## Worked example: formation energy, density of states near the Fermi level and Fermi velocity of crystals that contain antimony

Consider the 6 crystals that contain antimony in the table below, whose formation energy, density of states near the Fermi level and Fermi velocity have been obtained from r2SCAN+rVV10 calculations run in the unnamed code. The mean atomic mass in the table is not a result of the calculations but follows directly from the formula.

```
crystal     structure  formation energy (eV/atom)  DOS within 0.2 eV of the Fermi level (states/eV per atom)  mean atomic mass (u)  mean Fermi velocity (×10⁵ m/s)
MgNiSb   half-Heusler                      -0.432                                                      0.461                 68.25                             7.0
NiCu2Sb       Heusler                       0.176                                                      0.335                 76.89                             7.2
ZnNiSb   half-Heusler                      -0.242                                                      0.354                 81.94                             9.0
ZnSiSb2           R3m                       0.081                                                      0.171                 84.25                             5.0
InCu2Sb         P-6m2                      -0.047                                                      0.275                 90.92                            10.3
InNiSb   half-Heusler                      -0.192                                                      0.332                 98.42                             7.6
```

If we order the crystals by formation energy, the density of states near the Fermi level mostly decreases along the list, so a higher formation energy tends to come with a lower density of states near the Fermi level. One exception is NiCu2Sb compared with InCu2Sb. Its formation energy of 0.176 eV/atom exceeds the -0.047 eV/atom of InCu2Sb, while its density of states near the Fermi level of 0.335 states/eV per atom is higher than the 0.275 states/eV per atom of InCu2Sb. The formation energy is highest for NiCu2Sb, at 0.176 eV/atom, and lowest for MgNiSb, at -0.432 eV/atom.